## Table of change in volume per atom and distance to the site's neighbours for point defects in crystals that contain silver

For 9 point defects in crystals that contain silver, the change in volume per atom and distance to the site's neighbours were calculated with r2SCAN+D4 using the unnamed plane-wave code, and the results are collected in the following table.

```
crystal  crystal structure                                            defect  change in volume (%)  mean distance to neighbours (Å)
BaAgBi            P6_3/mmc                         K-doped, cell of 24 atoms                   0.1                            3.698
In4CuAg               I422                                          12.5% Mg                   0.3                            2.877
GaAg3           Cu3Au type                        Al-doped, cell of 32 atoms                  -0.3                            2.854
Ag3AsS4             Pmn2_1                        Br-doped, cell of 32 atoms                   1.9                            2.781
AgGaS2               I-42d                                            10% In                   1.3                            2.460
Ag3SO4F              P-43m                        Cd-doped, cell of 36 atoms                   0.7                            2.317
InAgO2                R-3m                        Cd-doped, cell of 28 atoms                   0.3                            2.286
AlAgSeS                R3m  7.69% Zn, +3% biaxial strain in the (0001) plane                   0.0                            2.210
Ag2O3                 Fdd2                                          8.33% In                   0.5                            2.142
```

- Knowing the change in volume per atom of a crystal in this table does not allow a reliable guess at its distance to the site's neighbours.
- If the table is divided into the 3 crystals that contain oxygen and the others, the mean distance to the site's neighbours of the two groups is 2.248 Å and 2.813 Å respectively.
- In this set, K-doped BaAgBi stands at the top in distance to the site's neighbours, with 3.698 Å, and Ag2O3 with 8.33% In at the bottom, with 2.142 Å.